Table of bulk modulus, longitudinal speed of sound and volume per atom for crystals of space group Pmm2 that contain nitrogen

Calculated bulk modulus, longitudinal speed of sound and volume per atom of 10 crystals of space group Pmm2 that contain nitrogen. Method PBEsol, program VASP.

```
crystal    bulk modulus (GPa)  longitudinal speed of sound (km/s)  volume per atom (Å³)
GaIn3As3N               71.30                               4.374                23.143
In4SbP2N                65.94                               4.287                24.288
VMoN2                  368.20                               9.332                 9.157
TiWN2                  352.19                               7.935                 9.703
AlIn3N4                148.41                               6.100                14.076
TaNbN2                 351.12                               7.578                10.652
AlGaPN                 121.39                               7.284                15.070
TaMoN2                 366.61                               7.193                10.293
TiMoN2                 339.60                               9.503                 9.610
TaVN2                  347.89                               7.812                 9.588
```

In4SbP2N tops the table in volume per atom with 24.288 Å³, and VMoN2 comes last with 9.157 Å³. On the whole, the larger the volume per atom, the lower the longitudinal speed of sound.

Against the trend, TiWN2 has a larger volume per atom than TaVN2, 9.703 Å³ against 9.588 Å³, while its longitudinal speed of sound of 7.935 km/s is higher than the 7.812 km/s of TaVN2. The 3 crystals that contain indium have a mean volume per atom of 20.502 Å³, the others 10.582 Å³.